For 8 crystals of two elements, the minimum direct gaps given below were calculated at the G0W0@PBE level using VASP. The structures used here are those obtained from an earlier relaxation with r2SCAN+D3(BJ). The mean atomic mass is not a calculated result but follows directly from the chemical formula.

| crystal | structure | minimum direct gap (eV) | mean atomic mass (u) |
|---|---|---|---|
| ZrSe2 | P2_1/c | 1.3 | 83.06 |
| HgI | I4/mmm | 2.7 | 163.75 |
| AlSe | C2/m | 3.2 | 52.98 |
| ZrI4 | P-43m | 4.7 | 119.76 |
| PCl2 | P-1 | 4.7 | 33.96 |
| H2Se | P4_2nm | 5.6 | 27.00 |
| H2S | P4_2nm | 6.9 | 11.36 |
| SF6 | Im-3m | 12.0 | 20.86 |

In terms of minimum direct gap, SF6 (12.0 eV) and ZrSe2 (1.3 eV) mark the two ends of the range. As a rule, though not without exception, the crystals with a higher mean atomic mass show a smaller minimum direct gap. The tendency does not hold for ZrI4 compared with AlSe. Although the mean atomic mass of ZrI4 is higher, 119.76 u as opposed to 52.98 u, its minimum direct gap of 4.7 eV is larger than the 3.2 eV of AlSe. Of the crystals listed, 3 contain selenium. Their mean minimum direct gap is 3.4 eV, while that of the others is 6.2 eV.